Computed Debye temperature, elastic constant C12, Young's modulus and lattice parameter a across crystals with the fcc structure

This table holds calculated Debye temperature, elastic constant C12, Young's modulus and lattice parameter a for 15 crystals with the fcc structure. The method was MACE-MPA-0, and the program was MACE 0.3.16.

\begin{tabular}{lrrrr}
\hline
crystal & elastic Debye temperature (K) & C12 (GPa) & Young's modulus (GPa) & a (Å) \\
\hline
Ru & 579.2 & 221 & 527 & 3.83 \\
Co & 513.0 & 163 & 270 & 3.52 \\
Al & 418.7 & 65 & 74 & 4.04 \\
Tc & 370.3 & 223 & 221 & 3.89 \\
Mg & 338.0 & 29 & 38 & 4.51 \\
Sc & 334.6 & 41 & 67 & 4.62 \\
Cu & 333.5 & 117 & 123 & 3.64 \\
Pd & 270.6 & 125 & 125 & 3.96 \\
Y & 227.6 & 34 & 56 & 5.06 \\
Pt & 207.9 & 229 & 138 & 3.98 \\
Ag & 207.6 & 74 & 71 & 4.16 \\
Ca & 195.1 & 15 & 17 & 5.54 \\
Pm & 178.3 & 24 & 53 & 5.17 \\
La & 161.0 & 16 & 40 & 5.28 \\
Sn & 114.6 & 49 & 21 & 4.79 \\
\hline
\end{tabular}

The Debye temperature spans from 114.6 K for Sn to 579.2 K for Ru. A higher Debye temperature usually goes with a smaller lattice parameter a in this table. Al goes against this. Its Debye temperature is higher than that of Cu (418.7 K against 333.5 K). Yet its lattice parameter a is larger (4.04 Å against 3.64 Å). Likewise, Sc does not follow the tendency when set against Pt. Its Debye temperature is 334.6 K, while Pt has 207.9 K. So Sc has the higher Debye temperature. Its lattice parameter a of 4.62 Å is still larger than the 3.98 Å of Pt. Sc and Cu nearly match in Debye temperature (334.6 K, 333.5 K). In lattice parameter a they are well apart (4.62 Å, 3.64 Å).